The table lists the minimum optical phonon frequency and elastic constant C12 of 9 crystals of space group P3m1 that contain phosphorus. All values were calculated with PET-MAD-S 1.6 in UPET.

| crystal | min. optical phonon at Γ (cm⁻¹) | C12 (GPa) |
|---|---|---|
| B4PN3 | 230.8 | 118.1 |
| Al2PN | 170.3 | 71.0 |
| Al6SbAs3P2 | 43.0 | 46.8 |
| AlGa5As2P4 | 40.8 | 47.4 |
| AlGa3In2P6 | 40.2 | 51.1 |
| Ga2InSbP2 | 40.0 | 36.1 |
| GaIn2Sb2P | 38.9 | 32.0 |
| Ga6Sb3AsP2 | 35.1 | 34.5 |
| Na4PI2N | 35.0 | 29.7 |

In most cases, where the minimum optical phonon frequency is higher, the elastic constant C12 is higher. Not all pairs follow the trend. Al6SbAs3P2 has a higher minimum optical phonon frequency than AlGa3In2P6 (43.0 cm⁻¹ vs. 40.2 cm⁻¹). Its elastic constant C12 is lower, though: 46.8 GPa vs. 51.1 GPa. Mean elastic constant C12: 72.9 GPa for the 3 crystals that contain nitrogen, 41.3 GPa for the others.